The table below lists the density, minimum optical phonon frequency and maximum zone-centre phonon frequency without LO shift of 12 crystals of space group Cmcm. All values were calculated with r2SCAN in the unnamed code.

| crystal | density (g/cm³) | min. optical phonon at Γ (cm⁻¹) | max. phonon at Γ, no LO shift (cm⁻¹) |
|---|---|---|---|
| Na2WO4 | 4.652 | 30 | 955 |
| ThCuAgS3 | 6.500 | 23 | 302 |
| BaSi | 4.344 | 76 | 328 |
| ThKCuS3 | 4.749 | 49 | 334 |
| MoSi2 | 6.214 | 149 | 361 |
| TiSi2 | 4.066 | 199 | 475 |
| RbBF4 | 2.648 | 11 | 1085 |
| CaSeO4 | 3.635 | 48 | 907 |
| Ti3N2O3 | 3.990 | 128 | 742 |
| BaMgSO | 4.255 | 62 | 671 |
| Au2PbP2 | 10.396 | 16 | 519 |
| ZrGe2 | 7.173 | 99 | 250 |

Of all crystals in the table, Au2PbP2 has the highest density, at 10.396 g/cm³. The lowest density belongs to RbBF4, at 2.648 g/cm³. The density mostly falls as the maximum zone-centre phonon frequency without LO shift rises. The tendency does not hold for Au2PbP2 and BaSi. Although the maximum zone-centre phonon frequency without LO shift is higher for Au2PbP2, at 519 cm⁻¹ compared with 328 cm⁻¹, its density of 10.396 g/cm³ is higher than the 4.344 g/cm³ of BaSi.